Gold vacancies: calculated outward shift of the neighbours, maximum shift of a host atom and defect formation energy

Using PBE in Quantum ESPRESSO 7.5, we calculate the outward shift of the neighbours, maximum shift of a host atom and defect formation energy for each of 15 gold vacancies. The table shows the values.

```
crystal,crystal structure,defect,mean outward shift of neighbours (Å),max. shift of a host atom (Å),defect formation energy (eV)
RbAu3O2,P-3m1,"Au vacancy, cell of 35 atoms",0.152,0.694,0.28
YAuO2,P6_3/mmc,"Au vacancy, −1.5% biaxial strain in the (0001) plane, cell of 31 atoms",0.143,0.143,1.03
Na2AuAs,Cmcm,"Au vacancy, cell of 31 atoms",0.042,0.110,1.29
MgAu,CsCl type,"Au vacancy, cell of 31 atoms",-0.027,0.027,-0.07
TiAu,P4/nmm,"Au vacancy, cell of 31 atoms",-0.037,0.069,1.87
Au2Pd,I4/mmm,"Au vacancy, cell of 26 atoms",-0.039,0.048,1.02
ScAu3,P6_3/mmc,"Au vacancy, cell of 23 atoms",-0.042,0.070,0.99
Au2Pb,cubic Laves,"Au vacancy, cell of 23 atoms",-0.046,0.071,0.54
AuPd,R-3m,"Au vacancy, cell of 31 atoms",-0.050,0.074,1.02
AuPd3,Cu3Au type,"Au vacancy, cell of 31 atoms",-0.054,0.054,1.54
Au5Sn,R32,"Au vacancy (next to 9 Au and 3 Sn), cell of 23 atoms",-0.060,0.105,0.20
ZnAu,CsCl type,"Au vacancy, cell of 31 atoms",-0.085,0.085,0.48
Au,bcc,"Au vacancy, cell of 31 atoms",-0.099,0.099,0.46
ScAuGe,P6_3mc,"Au vacancy, cell of 35 atoms",-0.163,0.201,1.16
LaAu2,Imma,"Au vacancy, cell of 23 atoms",-0.213,0.228,-0.01
```

We find no clear link between outward shift of the neighbours and defect formation energy here. The Au vacancy in LaAu2 gives the smallest outward shift of the neighbours we find in this table, -0.213 Å, while the Au vacancy in RbAu3O2 gives the largest outward shift of the neighbours, 0.152 Å. The report treats neutral defects and gives their energies for atom exchange with the pure elements.